Crystals of space group P-3m1 that contain sulfur compared by density and volume per atom

The following table gives calculated density and volume per atom for 6 crystals of space group P-3m1 that contain sulfur. The calculations used PBEsol and were carried out in VASP 6.6.1.

| crystal | density (g/cm³) | volume per atom (Å³) |
|---|---|---|
| Mg2BeS3 | 2.74 | 15.55 |
| CaCu2S2 | 4.63 | 16.59 |
| MoS2 | 5.08 | 17.45 |
| TiAg2S3 | 5.70 | 17.48 |
| PtS2 | 8.09 | 17.73 |
| WSeS | 8.44 | 19.35 |

Volume per atom and density put these crystals in the same order, with no exceptions. Of the crystals listed, WSeS has the highest density (8.44 g/cm³) and Mg2BeS3 has the lowest density (2.74 g/cm³).